## Computed elastic constant C12 and Poisson's ratio across crystals of space group P3m1

The table below lists the elastic constant C12 and Poisson's ratio of 11 crystals of space group P3m1, calculated with PBE+D3(BJ) in VASP. No calculation is behind the mean atomic mass. It is fixed by the formula.

```
crystal,mean atomic mass (u),C12 (GPa),Poisson's ratio
TiSnSeS3,56.95,30.85,0.2327
NbSnSe2S2,72.28,33.22,0.2439
PtSnS4,73.67,46.24,0.2462
TiSnSe4,80.41,28.09,0.2696
Hf4SeS7,84.78,26.64,0.2111
SnTeSe,108.43,39.28,0.4348
GaIn3Te4,115.57,17.41,0.2513
Pt2TeSe2S,117.96,61.51,0.2485
ReWTeSe3,122.43,20.79,0.2129
AgSbI4,122.87,25.56,0.4531
HgPb2TeS2,134.45,51.24,0.3780
```

Sorting by elastic constant C12 does not bring the Poisson's ratios into any recognisable pattern. Of all entries, Pt2TeSe2S has the highest elastic constant C12 at 61.51 GPa, while GaIn3Te4 has the lowest at 17.41 GPa.